On the formation energy, density and volume per atom of crystals that contain lead

Calculations with rev-vdW-DF2 in VASP 6.6.1 provide the formation energy, density and volume per atom of the 6 crystals that contain lead gathered in the table below.

| crystal | formation energy (eV/atom) | density (g/cm³) | volume per atom (Å³) |
|---|---|---|---|
| GePb6C7 (R3m) | 1.208 | 9.332 | 17.792 |
| Pb8SeS7 (Fmm2) | -0.611 | 7.726 | 26.343 |
| ZnPb5Se2S4 (Amm2) | -0.488 | 7.413 | 25.902 |
| In2Pb2Se5 (P-3m1) | -0.502 | 7.042 | 27.218 |
| Pb3SO6 (Cmcm) | -1.445 | 6.875 | 18.105 |
| MgPbS2 (P-6m2) | -0.816 | 4.127 | 29.738 |

Among these crystals the density is highest for GePb6C7, at 9.332 g/cm³, and lowest for MgPbS2, at 4.127 g/cm³. A tendency can be seen between the two properties, in that a higher formation energy usually comes with a higher density. A departure from this tendency is seen for ZnPb5Se2S4 and Pb8SeS7. Of the two, ZnPb5Se2S4 has the higher formation energy, -0.488 eV/atom compared with -0.611 eV/atom, whereas its density, 7.413 g/cm³, is lower than the 7.726 g/cm³ of Pb8SeS7.